For 20 crystals that contain gallium, the Young's modulus and volume per atom given below were calculated with PET-OMat-S using UPET.

| crystal | structure | Young's modulus (GPa) | volume per atom (Å³) |
|---|---|---|---|
| GaB2PN2 | I-4m2 | 360.0 | 9.7 |
| Sc2GaN3 | Immm | 283.8 | 11.0 |
| Sc4GaInN6 | Pmmm | 283.1 | 11.5 |
| Y3Sc2GaN6 | P3m1 | 209.4 | 12.8 |
| YAlGa2N4 | P-42m | 155.0 | 13.0 |
| Al5Ga2InAs2N6 | Imm2 | 153.1 | 14.1 |
| Nb4Zn3Ga6Si3 | Pmm2 | 180.9 | 15.5 |
| Ga3InSbN3 | Pmm2 | 135.0 | 16.0 |
| Sc6AlGaC2 | P4/mmm | 191.3 | 18.2 |
| Ga5BP6 | P3m1 | 129.0 | 19.3 |
| GaB2Sb2As | Imm2 | 141.2 | 20.0 |
| AlGa4As5 | Cm | 96.0 | 23.8 |
| Ga3In4P7 | R3m | 90.8 | 24.0 |
| AlGa3InAs4P | Cm | 89.9 | 24.2 |
| Ce2GaSb4As | Cmmm | 48.8 | 25.0 |
| Sc2AlGa4InAs8 | Pm | 54.5 | 25.9 |
| AlGa2In2As5 | I-4m2 | 78.9 | 26.0 |
| TiAl2GaSb2As2 | Pmm2 | 40.6 | 27.2 |
| Sr3CaLiGaAs4 | Cm | 56.0 | 27.3 |
| AlGa4Sb5 | I-4 | 74.2 | 30.1 |

As the volume per atom increases, the Young's modulus tends to decrease. Take Sc6AlGaC2 and Al5Ga2InAs2N6. The volume per atom of Sc6AlGaC2 is larger, 18.2 Å³ against 14.1 Å³, but its Young's modulus, 191.3 GPa, is higher than that of Al5Ga2InAs2N6, 153.1 GPa.

Another counterexample is AlGa4Sb5, whose volume per atom is larger than that of Ce2GaSb4As (30.1 Å³ against 25.0 Å³), while its Young's modulus, at 74.2 GPa, is higher than the 48.8 GPa of Ce2GaSb4As. Among the crystals listed, GaB2PN2 has the highest Young's modulus, at 360.0 GPa, and TiAl2GaSb2As2 the lowest Young's modulus, at 40.6 GPa. The mean Young's modulus is 225.6 GPa for the 7 crystals that contain nitrogen and 97.9 GPa for all other crystals in the table.